Calculated substitution energy and change in volume per atom for iron-doped crystals

Using the unnamed code with LDA, I calculated the substitution energy and change in volume per atom of 11 iron-doped crystals, as listed below.

| crystal | crystal structure | defect | substitution energy (eV) | change in volume (%) |
|---|---|---|---|---|
| CdPbTe2 | R-3m | Fe-doped, cell of 28 atoms | 2.060 | −3.36 |
| CoPdIr2Si8 | Cmmm | Fe-doped, cell of 24 atoms | 0.374 | −2.50 |
| Ru3OsB8 | Amm2 | Fe-doped, cell of 36 atoms | −0.025 | −1.16 |
| Sr3CdIrO6 | R-3c | Fe-doped, cell of 44 atoms | −1.596 | −1.15 |
| Rh | fcc | Fe-doped, cell of 27 atoms | −0.073 | −0.63 |
| MnZnS2 | P4/mmm | Fe-doped, cell of 32 atoms | 0.477 | −0.55 |
| CoNi3Si8 | P4/mmm | Fe-doped, cell of 48 atoms | −0.853 | −0.45 |
| NiPtSi2 | Pmn2_1 | Fe-doped, cell of 32 atoms | −0.259 | −0.29 |
| Co3Ni2Si10 | C2/m | Fe-doped, cell of 30 atoms | 0.229 | −0.07 |
| SiC | P6_3mc | Fe-doped, cell of 32 atoms | 3.522 | −0.01 |
| CoO | R-3m | Fe-doped, cell of 28 atoms | −0.711 | 0.38 |

There was no clear trend between the change in volume per atom and the substitution energy in this set. In terms of change in volume per atom, Fe-doped CoO was at the top with 0.38 % and Fe-doped CdPbTe2 at the bottom with −3.36 %.

For the defect energies, the defects were neutral and atoms were exchanged with the pure elements.